The table lists the elastic constant C13, volume per atom and Grüneisen parameter of 13 crystals of space group P3m1 that contain phosphorus, calculated with PET-OMAD-S in UPET 0.3.1.

```json
[
  {"crystal": "AlGaSbP", "C13 (GPa)": 32.1, "volume per atom (Å³)": 24.1, "Grüneisen parameter at 300 K": 0.6},
  {"crystal": "In3AsP2", "C13 (GPa)": 34.8, "volume per atom (Å³)": 26.3, "Grüneisen parameter at 300 K": 0.6},
  {"crystal": "GaInP2", "C13 (GPa)": 36.9, "volume per atom (Å³)": 22.8, "Grüneisen parameter at 300 K": 0.6},
  {"crystal": "AlGa3P4", "C13 (GPa)": 36.9, "volume per atom (Å³)": 20.2, "Grüneisen parameter at 300 K": 0.7},
  {"crystal": "Al2GaAs2P", "C13 (GPa)": 36.9, "volume per atom (Å³)": 22.0, "Grüneisen parameter at 300 K": 0.5},
  {"crystal": "Al3As2P", "C13 (GPa)": 38.6, "volume per atom (Å³)": 22.0, "Grüneisen parameter at 300 K": 0.5},
  {"crystal": "Al3SbP2", "C13 (GPa)": 38.8, "volume per atom (Å³)": 23.0, "Grüneisen parameter at 300 K": 0.4},
  {"crystal": "Al2InSbP2", "C13 (GPa)": 39.1, "volume per atom (Å³)": 24.4, "Grüneisen parameter at 300 K": 0.5},
  {"crystal": "AlGa2P3", "C13 (GPa)": 41.5, "volume per atom (Å³)": 20.2, "Grüneisen parameter at 300 K": 0.5},
  {"crystal": "Ga2BP3", "C13 (GPa)": 50.7, "volume per atom (Å³)": 17.1, "Grüneisen parameter at 300 K": 0.6},
  {"crystal": "Al2InP2N", "C13 (GPa)": 54.2, "volume per atom (Å³)": 18.6, "Grüneisen parameter at 300 K": 0.6},
  {"crystal": "AlGaBP3", "C13 (GPa)": 54.4, "volume per atom (Å³)": 17.2, "Grüneisen parameter at 300 K": 0.6},
  {"crystal": "AlB3P4", "C13 (GPa)": 61.1, "volume per atom (Å³)": 13.4, "Grüneisen parameter at 300 K": 0.1}
]
```

AlGaSbP marks the lower end of the elastic constant C13 values with 32.1 GPa, and AlB3P4 the upper end with 61.1 GPa. Crystals with a larger volume per atom mostly have a lower elastic constant C13. Counter to this tendency, the elastic constant C13 of Al2InSbP2 (39.1 GPa) is higher than that of AlGa3P4 (36.9 GPa), even though the volume per atom of Al2InSbP2 is larger (24.4 Å³ vs 20.2 Å³). Among the 3 crystals that contain boron, the mean elastic constant C13 is 55.4 GPa, against 39.0 GPa for all other entries. These results do not establish that every crystal listed can be synthesised. Some are known only as calculated structures.